Results for crystals of three elements: band gaps

For 9 crystals of three elements, we calculated the band gaps with SCAN, using GPAW 26.7.0. The results are collected in the table below. Before the calculations reported here, each structure was relaxed with PBEsol. The mean atomic mass needs no calculation beyond the formula of each crystal.

```json
[
  {"crystal": "Li8ZrO6", "structure": "R-3", "mean atomic mass (u)": 16.2, "band gap (eV)": 5.601},
  {"crystal": "Li2CuBr3", "structure": "P-3m1", "mean atomic mass (u)": 52.9, "band gap (eV)": 2.707},
  {"crystal": "HfTiO4", "structure": "Cmmm", "mean atomic mass (u)": 48.4, "band gap (eV)": 2.543},
  {"crystal": "AlInP2", "structure": "P-4m2", "mean atomic mass (u)": 50.9, "band gap (eV)": 1.899},
  {"crystal": "K2Sn2O3", "structure": "R-3m", "mean atomic mass (u)": 51.9, "band gap (eV)": 1.298},
  {"crystal": "Nb6AlAu", "structure": "Pm-3", "mean atomic mass (u)": 97.7, "band gap (eV)": 0.000},
  {"crystal": "In2BiSb", "structure": "P2_1/m", "mean atomic mass (u)": 140.1, "band gap (eV)": 0.000},
  {"crystal": "WSiGe", "structure": "Pmc2_1", "mean atomic mass (u)": 94.9, "band gap (eV)": 0.000},
  {"crystal": "NbGaP", "structure": "P-62m", "mean atomic mass (u)": 64.5, "band gap (eV)": 0.000}
]
```

- Averaged over the 3 crystals that contain oxygen, the band gap is 3.147 eV. For the remaining crystals it is 0.768 eV.
- Crystals with a higher mean atomic mass mostly show a smaller band gap, although not every pair need follow this.
- The trend does not hold for Li2CuBr3 and AlInP2. Although the mean atomic mass of Li2CuBr3 is higher (52.9 u versus 50.9 u), its band gap (2.707 eV) is larger than that of AlInP2 (1.899 eV).